UPET calculations with PET-OMAD-S give the mean nearest-neighbour distances of the 15 crystals that contain zirconium listed here. Mean atomic masses derive from the chemical formulas, not from the calculations.

| crystal | structure | mean atomic mass (u) | mean nearest-neighbour distance (Å) |
|---|---|---|---|
| ZrSi2N4 | Pm | 29 | 1.7913 |
| Mg4ZrSi2SnN8 | P1 | 30 | 1.9080 |
| Zr3TiO8 | P-4m2 | 37 | 2.0235 |
| ZrTi2Nb2N5 | R3m | 44 | 2.1581 |
| Zr2TiN3 | I4/mmm | 45 | 2.1718 |
| ZrMoC2 | R-3m | 53 | 2.2211 |
| Ba2ZrO4 | I4/mmm | 61 | 2.2445 |
| ZrAgSi2 | P4/nmm | 64 | 2.6872 |
| Zr4Si3Ge | P2/m | 65 | 2.7288 |
| ZrHf2N4 | R3m | 72 | 2.1029 |
| ZrHfN2 | C2/m | 74 | 2.2438 |
| ZrTaSiC | R3m | 78 | 2.3341 |
| Zr2Hf3N5 | C2/m | 79 | 2.2371 |
| ZrRu | CsCl type | 96 | 2.7968 |
| ZrHfSe4 | P-4m2 | 98 | 2.6472 |

Crystals with a higher mean atomic mass mostly have a larger mean nearest-neighbour distance as well. Counter to this, the mean nearest-neighbour distance of Zr2Hf3N5 (2.2371 Å) is smaller than that of ZrAgSi2 (2.6872 Å), although Zr2Hf3N5 has the higher mean atomic mass (79 u against 64 u). Extremes of mean nearest-neighbour distance: ZrRu at 2.7968 Å and ZrSi2N4 at 1.7913 Å.